Table of formation energy, density and volume per atom for crystals of space group C2

We computed the formation energy, density and volume per atom of 9 crystals of space group C2 at the PBEsol level in VASP 6.6.1, and the table gathers the values.

```
crystal           formation energy (eV/atom)  density (g/cm³)  volume per atom (Å³)
Ga3In5Te8                            -0.2215             6.33                  29.6
KLiMn3O6                             -1.7525             3.98                  11.6
Ti2TaVSi6Ge2                         -0.5436             6.35                  14.0
ZrSiGe2O8                            -2.3457             3.21                  16.9
ZnCdCu4Sn2S8                         -0.4575             4.78                  20.1
AlGa3Ag4S8                           -0.5820             4.60                  20.9
Cd2Si2AsP3                           -0.1724             4.31                  21.6
Mg2Ag4GeSnSe8                        -0.4341             5.21                  26.0
Cd2Cu2Ag2GeSnSe8                     -0.2984             5.80                  24.9
```

Broadly, where the volume per atom is larger, the formation energy is higher too. Compare Mg2Ag4GeSnSe8 and Cd2Si2AsP3. Mg2Ag4GeSnSe8 has the larger volume per atom, 26.0 Å³ against 21.6 Å³, yet the formation energy of Mg2Ag4GeSnSe8, at -0.4341 eV/atom, is lower than the -0.1724 eV/atom of Cd2Si2AsP3. At the top end of the volume per atom values sits Ga3In5Te8 with 29.6 Å³. At the bottom end is KLiMn3O6 with 11.6 Å³.